# Mean nearest-neighbour distance and density across crystals of four elements

For 12 crystals of four elements, the mean nearest-neighbour distance and density were calculated with PBEsol, using Quantum ESPRESSO. The results are collected in the table that follows. The column for mean atomic mass stands apart from the others, since it is obtained from the formula alone.

```
crystal      structure  mean nearest-neighbour distance (Å)  density (g/cm³)  mean atomic mass (u)
HfTi2NbO8           Cm                               1.9023            5.283                    41
Al5GaAs2N4        P31m                               1.9893            4.056                    34
Ga4As2PN           I-4                               2.1521            5.292                    59
V2Co2SiGe        P-4m2                               2.3342            6.742                    53
Zn7CdTe2S6        P3m1                               2.3650            4.816                    64
LiNiSeS           P3m1                               2.3845            4.810                    44
NiPd3Si2Ge2         Pm                               2.4007            8.271                    72
Cu2ZnSnSe4       I-42m                               2.4178            5.743                    78
PbBiClO2          Cmcm                               2.4759            8.364                    97
Ca2SnPCl3       P4/mmm                               2.8114            3.058                    48
Li2PbBiSb         P4mm                               2.9058            6.599                   110
SnPbTeSe        P4/mmm                               3.0985            7.354                   133
```

- Among these crystals, PbBiClO2 has the highest density, at 8.364 g/cm³, and Ca2SnPCl3 the lowest, at 3.058 g/cm³.
- There is a general tendency for the mean atomic mass to be higher where the density is higher.
- The tendency does not hold everywhere. For NiPd3Si2Ge2, the density is 8.271 g/cm³, above the 6.599 g/cm³ of Li2PbBiSb, but the mean atomic mass of NiPd3Si2Ge2, 72 u, is lower than that of Li2PbBiSb, 110 u.
- Density is the mean atomic mass divided by the volume per atom. For Li2PbBiSb the volume per atom is 27.77 Å³, while for NiPd3Si2Ge2 it is 14.54 Å³, and this difference more than offsets the heavier atoms of Li2PbBiSb, making it the less dense crystal.